In the table, calculated values of the density and lattice parameter c are given for 6 crystals of space group R3m that contain bromine. The calculations were performed with VASP 6.6.1 at the r2SCAN+rVV10 level.

| crystal | density (g/cm³) | c (Å) |
|---|---|---|
| PdBrCl | 5.57 | 16.7853 |
| MoAsBr | 6.71 | 19.8643 |
| Mg2BiBr | 4.24 | 20.1251 |
| Mg2SbBr | 3.24 | 20.2939 |
| Mg2AsBr | 3.00 | 20.5815 |
| Mg2PBr | 2.47 | 20.6511 |

The density and the lattice parameter c are found to change in opposite directions in most cases. MoAsBr goes against this: its density is higher than that of PdBrCl (6.71 g/cm³ against 5.57 g/cm³), yet its lattice parameter c is larger (19.8643 Å against 16.7853 Å).